In this example we computed the density of states near the Fermi level, net spin moment per atom and work function of 8 films with (100) faces. Every calculation used PBE and was run in GPAW. We did not relax the structures in this step. They had already been relaxed with PBEsol.

```
crystal	crystal structure	film	DOS within 0.2 eV of the Fermi level (states/eV per atom)	net moment per atom (μB)	work function (eV)
PdPt3Ru(100)	–	8 Å, Ru at the surface	1.52	0.280	4.96
FeCo3(100)	P2/m	8.4 Å	1.08	1.928	4.39
Co3Ag(100)	Pmmn	4.1 Å	1.11	1.348	4.70
Mn2RuGe(100)	Ama2	6.1 Å	1.01	1.383	4.59
Ni3AuPd2(100)	–	13 Å, Au at the surface	1.38	0.450	5.20
MnAlGe(100)	P4/nmm	5.8 Å	0.77	0.763	4.54
CoIr2(100)	Immm	6.7 Å	1.30	0.576	4.64
MnCuAs(100)	P4/nmm	5.3 Å	0.66	1.165	4.37
```

The density of states near the Fermi level was highest for PdPt3Ru(100) at 1.52 states/eV per atom and lowest for MnCuAs(100) at 0.66 states/eV per atom. When we sorted the crystals by work function, the density of states near the Fermi level mostly rose along with it: where the work function was larger, the density of states near the Fermi level was usually higher too. The trend breaks for Co3Ag(100) and CoIr2(100). Although the work function of Co3Ag(100) is larger (4.70 eV, compared with 4.64 eV for CoIr2(100)), the density of states near the Fermi level of Co3Ag(100) is lower (1.11 states/eV per atom, compared with 1.30 states/eV per atom). Averaged over the 3 crystals that contain manganese, the density of states near the Fermi level was 0.81 states/eV per atom. Averaged over the others, it was 1.28 states/eV per atom. The work function alone did not fix the density of states near the Fermi level. For example, FeCo3(100) (4.39 eV) and MnCuAs(100) (4.37 eV) were very close in work function, but their density of states near the Fermi level values, 1.08 states/eV per atom and 0.66 states/eV per atom, were clearly apart.